## Table of band gaps for crystals with the wurtzite structure

Here are calculated band gaps for 11 crystals with the wurtzite structure. The calculations were done with WC in FLEUR. All structures come from an earlier relaxation with PBE. Mean atomic masses are not from the calculations but from the formulas.

| crystal | mean atomic mass (u) | band gap (eV) |
|---|---|---|
| HgS | 116 | 0.00 |
| TaN | 97 | 0.00 |
| AlSb | 74 | 0.89 |
| CdS | 72 | 0.97 |
| ZnSe | 72 | 1.04 |
| NbN | 53 | 0.00 |
| SiGe | 50 | 0.31 |
| ZnS | 49 | 1.91 |
| ZnO | 41 | 0.64 |
| MgO | 20 | 3.30 |
| SiC | 20 | 2.19 |

Where the band gap is larger, the mean atomic mass is usually lower. One exception is AlSb: its band gap is larger than that of NbN (0.89 eV against 0.00 eV), yet its mean atomic mass is higher (74 u against 53 u). A further case is ZnSe compared with ZnO. Its band gap is larger (1.04 eV versus 0.64 eV), and still the mean atomic mass comes out higher for ZnSe, at 72 u against 41 u for ZnO. ZnS 1.91 eV, CdS 0.97 eV, HgS 0.00 eV: replacing one element by heavier members of its group lowers the band gap at every step.